We calculated the Debye temperature, elastic constant C33 and density of 8 crystals that contain tin with MACE-MPA-0, using MACE 0.3.16. The results are shown in the table below.

```
crystal,elastic Debye temperature (K),C33 (GPa),density (g/cm³)
LiSn2BiO6 (P4/mmm),439.91,271.6,6.807
Si5Ge2SnC4 (R3),464.17,202.3,4.275
Cu3Pd3Sn2 (P-6m2),264.30,192.3,9.914
CoAuSn2 (P-3m1),239.53,189.8,10.326
GeSnS2 (R-3m),276.79,91.4,4.699
InAu6Sn (P-6m2),99.36,88.6,15.129
SiGe2Sn (P-4m2),249.21,80.3,4.851
CdSnTeS (R3m),124.75,39.0,5.984
```

In this table, a higher density mostly comes with a lower Debye temperature. We should read this as a tendency, since not every pair of crystals follows it. One exception is given by LiSn2BiO6 and SiGe2Sn, with values of density of 6.807 g/cm³ and 4.851 g/cm³ and values of Debye temperature of 439.91 K and 249.21 K. Here the crystal with the higher density, LiSn2BiO6, has the higher Debye temperature. The density spans a range from 4.275 g/cm³ for Si5Ge2SnC4 up to 15.129 g/cm³ for InAu6Sn. These are the lowest and highest values in the table. If we pick out the 3 crystals that contain germanium, their mean density comes to 4.608 g/cm³. The others have a mean density of 9.632 g/cm³.